Table of transverse speed of sound, mean nearest-neighbour distance, Poisson's ratio and longitudinal speed of sound for crystals of space group C2

Here are 14 crystals of space group C2 with their transverse speed of sound, mean nearest-neighbour distance, Poisson's ratio and longitudinal speed of sound. The values were calculated with SevenNet-0, using SevenNet.

| crystal | transverse speed of sound (km/s) | mean nearest-neighbour distance (Å) | Poisson's ratio | longitudinal speed of sound (km/s) |
|---|---|---|---|---|
| Na3Li2ReO6 | 2.78 | 2.038 | 0.26 | 4.9 |
| Ge2Se3S | 1.44 | 2.330 | 0.27 | 2.6 |
| Si3Ge3N8 | 4.97 | 1.772 | 0.28 | 9.0 |
| TiHg4GeSe8 | 1.20 | 2.504 | 0.29 | 2.2 |
| Al6SbAs2P3 | 3.26 | 2.423 | 0.31 | 6.2 |
| Li2Ga2TeSe3 | 1.68 | 2.502 | 0.32 | 3.3 |
| CdSi2SnO7 | 3.40 | 1.732 | 0.33 | 6.7 |
| CdSi2GeO7 | 3.57 | 1.715 | 0.33 | 7.0 |
| CdSi2PbO7 | 2.81 | 1.746 | 0.33 | 5.6 |
| ZrHf5C2 | 1.61 | 2.271 | 0.34 | 3.3 |
| La3YTe4O4 | 2.13 | 2.564 | 0.34 | 4.4 |
| SnC2O6 | 2.44 | 1.448 | 0.36 | 5.2 |
| In2Ag2SeS3 | 1.53 | 2.542 | 0.39 | 3.6 |
| V2ZnCdO7 | 1.85 | 1.815 | 0.42 | 5.1 |

The longitudinal speed of sound ranges from 2.2 km/s for TiHg4GeSe8 up to 9.0 km/s for Si3Ge3N8. There is a tendency for a higher longitudinal speed of sound to go with a higher transverse speed of sound. It is a tendency, not a strict rule. The tendency does not hold for In2Ag2SeS3 and Li2Ga2TeSe3. Although In2Ag2SeS3 has a higher longitudinal speed of sound (3.6 km/s against 3.3 km/s), its transverse speed of sound (1.53 km/s) is lower than that of Li2Ga2TeSe3 (1.68 km/s).